Results for crystals that contain oxygen: calculated minimum direct gaps

Listed below are the minimum direct gaps of 8 crystals that contain oxygen, as obtained from calculations at the optB88-vdW+U level with VASP. The geometries were taken from an earlier relaxation with PBEsol. It should be added that the mean atomic mass follows from the formula alone and is not an outcome of the calculations.

```
crystal	structure	mean atomic mass (u)	minimum direct gap (eV)
Ta3VO10	Pm	54	2.0
HfTi2GeO8	Pmmm	40	1.6
MgCd5O6	P31m	57	0.3
ZrHfTi2O8	Pmmm	41	2.5
CaZrTiPbO6	Pm	48	3.3
MgZnSi2O6	R3	24	5.1
MgZnSn2O6	R3	42	2.4
MgZnGe2O6	R3	33	3.4
```

Of all entries, MgZnSi2O6 has the largest minimum direct gap and MgCd5O6 the smallest minimum direct gap, at 5.1 eV and 0.3 eV respectively. In the majority of cases, the crystals of higher mean atomic mass are those of smaller minimum direct gap.

An exception is CaZrTiPbO6. Its mean atomic mass (48 u) is higher than that of HfTi2GeO8 (40 u), yet its minimum direct gap, 3.3 eV, is larger than the 1.6 eV of HfTi2GeO8. Crystals that contain zinc, 3 in number, show a mean minimum direct gap of 3.6 eV, while the others show 1.9 eV.